17 crystals of space group P4/mmm that contain oxygen. Columns: band gaps. Values calculated with optB86b-vdW, run in VASP. Before the runs, all structures had been relaxed with PBEsol. Mean atomic mass: taken from the formula, not computed.

| crystal | band gap (eV) | mean atomic mass (u) |
|---|---|---|
| Sr2LaNbO6 | 0.00 | 50 |
| BaCaNb2O6 | 0.00 | 46 |
| AlFeBi2O6 | 0.00 | 60 |
| Sr2NbBiO6 | 0.00 | 57 |
| LuAlBi2O6 | 0.00 | 72 |
| Sr2TiNbO6 | 0.00 | 41 |
| YAlBi2O6 | 0.00 | 63 |
| ScPb2BiO6 | 0.18 | 76 |
| Ba2GeSnO6 | 0.19 | 56 |
| Sr2NbAlO6 | 0.49 | 39 |
| Sr2ScNbO6 | 0.76 | 41 |
| NbGaPb2O6 | 1.20 | 67 |
| KLaSn2O6 | 1.64 | 51 |
| Sr2ZrTiO6 | 1.82 | 41 |
| ScTaPb2O6 | 2.05 | 74 |
| CaZr2PbO6 | 3.22 | 53 |
| BaSrZr2O6 | 3.29 | 50 |

Checked band gap against mean atomic mass: no clear connection in these data. Crystals that contain zirconium: 3, mean band gap 2.78 eV. All others: mean 0.46 eV.